Crystals that contain nickel: Poisson's ratio, Young's modulus and bulk modulus

The table below lists the Poisson's ratio, Young's modulus and bulk modulus of 19 crystals that contain nickel, all calculated with MACE-MPA-0 in MACE. It is worth remembering that some of these crystals exist only on paper, and calculations of this kind do not show which ones can be made.

| crystal | structure | Poisson's ratio | Young's modulus (GPa) | bulk modulus (GPa) |
|---|---|---|---|---|
| MgNi2Ge | Heusler | 0.3810 | 87.63 | 122.72 |
| Ni6Cu2AuSn3 | Immm | 0.4002 | 90.50 | 151.18 |
| ZrNi2PtSi4 | Pm | 0.3681 | 111.43 | 140.83 |
| La2GaInNi8 | P-6m2 | 0.3277 | 125.04 | 120.99 |
| Co2NiRuSi8 | P4/mmm | 0.3818 | 125.40 | 176.86 |
| Ni2PtRuGe4 | Pm | 0.3334 | 136.08 | 136.13 |
| CeNi4Ge | Cmmm | 0.3254 | 157.78 | 150.61 |
| YZnNi4 | Cmmm | 0.2928 | 161.05 | 129.55 |
| NiCuPtMo9 | P4mm | 0.3913 | 163.29 | 250.42 |
| Mn2FeNi | P4/mmm | 0.2896 | 164.89 | 130.62 |
| Ni2PtRuSi2Ge2 | Pm | 0.3290 | 166.15 | 161.95 |
| YFeNi3Cu | P-6m2 | 0.3041 | 169.00 | 143.78 |
| ScNiP | half-Heusler | 0.2898 | 174.72 | 138.56 |
| Ti2MnAl2FeNi2 | P-4m2 | 0.2733 | 201.49 | 148.11 |
| Fe5Ni4AgPt2 | Pmm2 | 0.3135 | 204.09 | 182.40 |
| Co6Ni2SiGe3 | Pm | 0.3273 | 206.89 | 199.69 |
| NiCu3Ir4 | P2 | 0.3322 | 242.25 | 240.68 |
| MnCo2Ni4Pt | I4/mmm | 0.2806 | 263.78 | 200.41 |
| MnFe2Ni7Ru2 | Pmmm | 0.2802 | 272.52 | 206.64 |

Crystals with a higher Poisson's ratio mostly have a lower Young's modulus. One case that goes against this is NiCu3Ir4 compared with YZnNi4. With a Poisson's ratio of 0.3322 against 0.2928, NiCu3Ir4 has the higher Poisson's ratio, but its Young's modulus of 242.25 GPa is higher than the 161.05 GPa of YZnNi4.

For the 4 crystals in the table that contain manganese, the mean Young's modulus comes to 225.67 GPa. For all the others it is 154.75 GPa. La2GaInNi8 (0.3277) and Co6Ni2SiGe3 (0.3273) hardly differ in Poisson's ratio. Their Young's moduli, however, are 125.04 GPa and 206.89 GPa. Looking at the Young's modulus, the two ends are MnFe2Ni7Ru2 (272.52 GPa) and MgNi2Ge (87.63 GPa).